### Calculated density of states near the Fermi level and defect formation energy for iridium vacancies

Each row is one of 6 iridium vacancies, and the columns give the density of states near the Fermi level and defect formation energy. The numbers are calculated, using PBE as implemented in SIESTA.

```
crystal    crystal structure                                                                              defect  DOS within 0.4 eV of the Fermi level (states/eV per atom)  defect formation energy (eV)
Ir2RuWO8                Cmmm                                                        Ir vacancy, cell of 23 atoms                                                      0.381                          0.64
AlIr                    P3m1  Ir vacancy (site 1 of 4), −3% biaxial strain in the (0001) plane, cell of 31 atoms                                                      0.532                          1.46
Li2IrOsO6                R-3                                                        Ir vacancy, cell of 39 atoms                                                      0.445                          1.51
TiIr3O8                 P2/m                                          Ir vacancy (site 1 of 2), cell of 23 atoms                                                      0.470                          2.71
TiIrO4                  Cmmm                                                        Ir vacancy, cell of 23 atoms                                                      0.526                          3.12
LiAl2Ir              Heusler                                                        Ir vacancy, cell of 31 atoms                                                      0.355                          3.33
```

If you look for a relation between the density of states near the Fermi level and the defect formation energy here, you won't find a clear one.

The energies refer to neutral defects, where atoms are exchanged with the pure elements.